# Formation energy and heat capacity at 300 K for crystals that contain titanium

The data set covers 7 crystals that contain titanium. Their formation energy and heat capacity at 300 K are computed values, from r2SCAN calculations run in VASP.

| crystal | structure | formation energy (eV/atom) | isobaric heat capacity at 300 K (J/(K·mol of atoms)) |
|---|---|---|---|
| Sc7Ti | P-6m2 | 0.05 | 25 |
| TiAl | P4/mmm | -0.45 | 23 |
| Ti3GaN4 | Pm-3m | -1.42 | 20 |
| TiN | zinc blende | -1.67 | 19 |
| Ti3AlN4 | Pm-3m | -1.73 | 19 |
| TiAl3N4 | Pm-3m | -1.47 | 17 |
| TiSi3O8 | Pmmm | -2.95 | 15 |

- Of the crystals listed, TiSi3O8 has the lowest heat capacity at 300 K (15 J/(K·mol of atoms)) and Sc7Ti the highest (25 J/(K·mol of atoms)).
- Sorting the table by heat capacity at 300 K shows that the formation energy is mostly higher where the heat capacity at 300 K is higher, though not in every case.
- The trend does not hold for Ti3AlN4 and TiAl3N4. Although Ti3AlN4 has the higher heat capacity at 300 K of the two (19 J/(K·mol of atoms) versus 17 J/(K·mol of atoms)), its formation energy of -1.73 eV/atom is lower than that of TiAl3N4 (-1.47 eV/atom).